Computed formation energy, Poisson's ratio and shear modulus of selected crystals of space group Pm-3m

This table collects calculated formation energy, Poisson's ratio and shear modulus for 10 crystals of space group Pm-3m. The calculations were carried out in MACE with MACE-MPA-0.

| crystal | formation energy (eV/atom) | Poisson's ratio | shear modulus (GPa) |
|---|---|---|---|
| Ta3NbC4 | −0.614 | 0.266 | 208 |
| ScAl3N4 | −1.270 | 0.224 | 150 |
| ZnCo3C | −0.026 | 0.303 | 92 |
| V3InN4 | −0.388 | 0.370 | 63 |
| La4AsN3 | −1.123 | 0.256 | 56 |
| Ca3PN | −1.045 | 0.218 | 48 |
| Sr3PN | −0.795 | 0.252 | 24 |
| Ba3PN | −0.590 | 0.268 | 20 |
| Sn4Se3S | −0.424 | 0.324 | 20 |
| Cd3PbTe4 | −0.318 | 0.303 | 18 |

On the whole, crystals with a higher Poisson's ratio also have a higher formation energy, although the pattern is not perfect. V3InN4 goes against this. Its Poisson's ratio is higher than that of ZnCo3C (0.370 against 0.303), yet its formation energy is lower (−0.388 eV/atom against −0.026 eV/atom). The mean Poisson's ratio is 0.246 for the 3 crystals that contain phosphorus and 0.292 for all the others. Of the crystals in the table, V3InN4 has the highest Poisson's ratio (0.370) and Ca3PN has the lowest Poisson's ratio (0.218).